Crystals of three elements: mean nearest-neighbour distance, Fermi velocity, density of states near the Fermi level and density

The table gives calculated values of the mean nearest-neighbour distance, Fermi velocity, density of states near the Fermi level and density for 7 crystals of three elements. The calculations were done in CP2K with LDA.

| crystal | structure | mean nearest-neighbour distance (Å) | mean Fermi velocity (×10⁵ m/s) | DOS within 0.2 eV of the Fermi level (states/eV per atom) | density (g/cm³) |
|---|---|---|---|---|---|
| V2CN | P4/mmm | 2.0323 | 4.8 | 0.610 | 6.32 |
| ScNi2Sb | Heusler | 2.6421 | 3.7 | 0.469 | 8.31 |
| MgNiSb | half-Heusler | 2.5895 | 7.0 | 0.464 | 6.36 |
| BSbP2 | P3m1 | 2.1410 | 7.4 | 0.365 | 4.71 |
| Al2PN | P-3m1 | 2.1813 | 10.4 | 0.282 | 3.62 |
| AlAgTe2 | Amm2 | 2.7494 | 9.5 | 0.233 | 6.21 |
| B2TeC | P3m1 | 1.7912 | 5.7 | 0.164 | 5.50 |

In most cases, a crystal with a higher Fermi velocity has a lower density. MgNiSb and V2CN go against this tendency. MgNiSb has the higher Fermi velocity of the two (7.0 ×10⁵ m/s against 4.8 ×10⁵ m/s), but its density (6.36 g/cm³) is higher than that of V2CN (6.32 g/cm³). The density ranges from 3.62 g/cm³ for Al2PN up to 8.31 g/cm³ for ScNi2Sb.